For 9 crystals of three elements we have calculated the band gaps with PBEsol+SOC, using the unnamed code, and the results are collected in the following table. The mean atomic mass needs no calculation of this kind, since the formula determines it.

```json
[
  {"crystal": "LaAlO3", "structure": "cubic perovskite", "mean atomic mass (u)": 42.8, "band gap (eV)": 3.38},
  {"crystal": "SrHfO3", "structure": "cubic perovskite", "mean atomic mass (u)": 62.8, "band gap (eV)": 3.63},
  {"crystal": "Na3SbSe4", "structure": "I-43m", "mean atomic mass (u)": 63.3, "band gap (eV)": 1.10},
  {"crystal": "BaBrF", "structure": "P4/nmm", "mean atomic mass (u)": 78.7, "band gap (eV)": 4.54},
  {"crystal": "BiClO", "structure": "P4/nmm", "mean atomic mass (u)": 86.8, "band gap (eV)": 2.32},
  {"crystal": "CsHgCl3", "structure": "cubic perovskite", "mean atomic mass (u)": 88.0, "band gap (eV)": 0.00},
  {"crystal": "LiInTe2", "structure": "chalcopyrite", "mean atomic mass (u)": 94.2, "band gap (eV)": 1.24},
  {"crystal": "CsSnI3", "structure": "cubic perovskite", "mean atomic mass (u)": 126.5, "band gap (eV)": 0.22},
  {"crystal": "CsPbI3", "structure": "cubic perovskite", "mean atomic mass (u)": 144.2, "band gap (eV)": 0.06}
]
```

On the whole, the band gap is smaller where the mean atomic mass is higher. This is a tendency, not a strict law. One departure from the rule is found in BaBrF, whose mean atomic mass of 78.7 u is higher than the 42.8 u of LaAlO3, while its band gap of 4.54 eV is larger than the 3.38 eV of LaAlO3. BiClO and Na3SbSe4 also do not follow the tendency. With 86.8 u, the mean atomic mass of BiClO is higher than the 63.3 u of Na3SbSe4, while the band gap of BiClO, 2.32 eV, is larger than that of Na3SbSe4, 1.10 eV. Of all the crystals in the table, BaBrF has the largest band gap, 4.54 eV, and CsHgCl3 the smallest, 0.00 eV. The 3 crystals that contain caesium have a mean band gap of 0.09 eV, the others one of 2.70 eV.